### Layer spacing, mean nearest-neighbour distance and interlayer binding energy of sheets that contain antimony

Each row of the table is one of 8 sheets that contain antimony, and the columns give its layer spacing, mean nearest-neighbour distance and interlayer binding energy. The numbers were calculated in MACE 0.3.16 with MACE-MPA-0+D3(BJ).

```
crystal                       form  layer spacing (Å)  mean nearest-neighbour distance (Å)  binding energy of the two layers (J/m²)
BiSbTe3       parallel, Te over Te            11.2767                                3.049                                     0.27
Sb2Te3        parallel, Te over Te            11.1473                                3.021                                     0.28
BiSbTe2Se     parallel, Te over Se             9.9661                                3.013                                     0.45
BiSbTe2S      parallel, Te over Sb            10.0653                                2.970                                     0.39
Sb2Te2Se   turned 180°, Te over Sb             9.9102                                2.950                                     0.46
InSbTe2Se     parallel, Te over In             9.8266                                2.922                                     0.41
BiSbTeSe2     parallel, Se over Te             9.6429                                2.907                                     0.38
ScSbTeSe2     parallel, Te over Sb             9.7467                                2.805                                     0.45
```

As a rule, the mean nearest-neighbour distance is larger where the layer spacing is larger. This is a tendency, not a strict law. BiSbTe2S and BiSbTe2Se are an example where the tendency fails: the layer spacing of BiSbTe2S is larger (10.0653 Å against 9.9661 Å), and still its mean nearest-neighbour distance, 2.970 Å, is smaller than the 3.013 Å found for BiSbTe2Se. Of the crystals listed, BiSbTe3 has the largest layer spacing (11.2767 Å) and BiSbTeSe2 the smallest (9.6429 Å).